Calculated values: Fermi velocity and density of states near the Fermi level of crystals of three elements

The table below lists Fermi velocity and density of states near the Fermi level for 14 crystals of three elements, calculated with HSE06 in the unnamed plane-wave code. Before these calculations, all crystal structures were relaxed with r2SCAN. Note on the mass column: it is determined by the formula and involves no calculation.

| crystal | structure | mean atomic mass (u) | mean Fermi velocity (×10⁵ m/s) | DOS within 0.2 eV of the Fermi level (states/eV per atom) |
|---|---|---|---|---|
| AgAu2Sn | P4/mmm | 155 | 11.19 | 0.244 |
| MgNbPt2 | P4/mmm | 127 | 7.96 | 0.287 |
| AgPtMo2 | Pmm2 | 124 | 4.77 | 0.443 |
| PtRhMo2 | Pmm2 | 122 | 6.45 | 0.458 |
| Ti2TaBi | P4/mmm | 121 | 4.00 | 0.622 |
| TaCuRu2 | Heusler | 112 | 3.27 | 1.045 |
| Ta2AlC | R3m | 100 | 6.88 | 0.270 |
| InNiSb | half-Heusler | 98 | 8.91 | 0.280 |
| AlCuPd2 | P4/mmm | 76 | 7.73 | 0.170 |
| Sc2ZnGa | P4/mmm | 56 | 5.16 | 0.450 |
| Ti2InN | R3m | 56 | 3.83 | 0.415 |
| Sc2AlGa | P4/mmm | 47 | 5.06 | 0.320 |
| TiNbC2 | R-3m | 41 | 7.52 | 0.263 |
| SrLiO2 | P4/mmm | 32 | 3.29 | 0.598 |

There is an inverse tendency between Fermi velocity and density of states near the Fermi level. Where the Fermi velocity is higher, the density of states near the Fermi level is mostly lower. The tendency breaks for PtRhMo2 and Ti2InN. Although the Fermi velocity of PtRhMo2 (6.45 ×10⁵ m/s) is higher than that of Ti2InN (3.83 ×10⁵ m/s), the density of states near the Fermi level of PtRhMo2 (0.458 states/eV per atom) is higher than that of Ti2InN (0.415 states/eV per atom). The Fermi velocity of TaCuRu2 (3.27 ×10⁵ m/s) is close to that of SrLiO2 (3.29 ×10⁵ m/s). Their density of states near the Fermi level values, 1.045 states/eV per atom and 0.598 states/eV per atom, are not. The Fermi velocity of AgAu2Sn is the highest in the set (11.19 ×10⁵ m/s), and that of TaCuRu2 is the lowest (3.27 ×10⁵ m/s).